## Crystals that contain strontium: density and mean nearest-neighbour distance

This table gives calculated density and mean nearest-neighbour distance for 12 crystals that contain strontium. The calculations used PBE and were run in CP2K 2026.2. No calculation was needed for the mean atomic mass. It is fixed by each formula.

| crystal | structure | density (g/cm³) | mean nearest-neighbour distance (Å) | mean atomic mass (u) |
|---|---|---|---|---|
| SrHfC4 | C2/m | 6.21 | 1.6962 | 52.36 |
| SrTaNb2O6 | Amm2 | 7.00 | 2.0652 | 55.04 |
| SrCaTi2O6 | I-42m | 4.45 | 2.0878 | 31.94 |
| SrZr2Nb2Pb2O12 | R-3m | 6.40 | 2.1551 | 55.91 |
| SrZnSn2O6 | P4/mmm | 5.89 | 2.2047 | 48.64 |
| Sr2ZrPbO6 | P4mm | 6.06 | 2.2119 | 56.97 |
| Ba7SrZn4S12 | Pm | 4.28 | 2.6446 | 70.63 |
| Sr2Zr2P3Cl3 | Amm2 | 3.67 | 2.6848 | 55.70 |
| SrPd2Sb2 | I4/mmm | 7.24 | 2.8973 | 108.80 |
| Ba3Sr3Pb2O2 | P-4m2 | 5.80 | 2.9088 | 112.12 |
| Sr2SbCl | P4/mmm | 3.90 | 3.0391 | 83.11 |
| Sr5Pb3 | I4/mmm | 5.66 | 3.7752 | 132.46 |

The mean atomic mass mostly goes up with the mean nearest-neighbour distance. SrCaTi2O6 and SrHfC4 run the other way. The mean nearest-neighbour distance of SrCaTi2O6, at 2.0878 Å, is larger than the 1.6962 Å of SrHfC4, yet the mean atomic mass of SrCaTi2O6 is lower, at 31.94 u against 52.36 u. By mean nearest-neighbour distance, Sr5Pb3 comes out on top with 3.7752 Å and SrHfC4 at the bottom with 1.6962 Å. With PBE, expect slightly larger volumes than measured, and therefore slightly lower densities.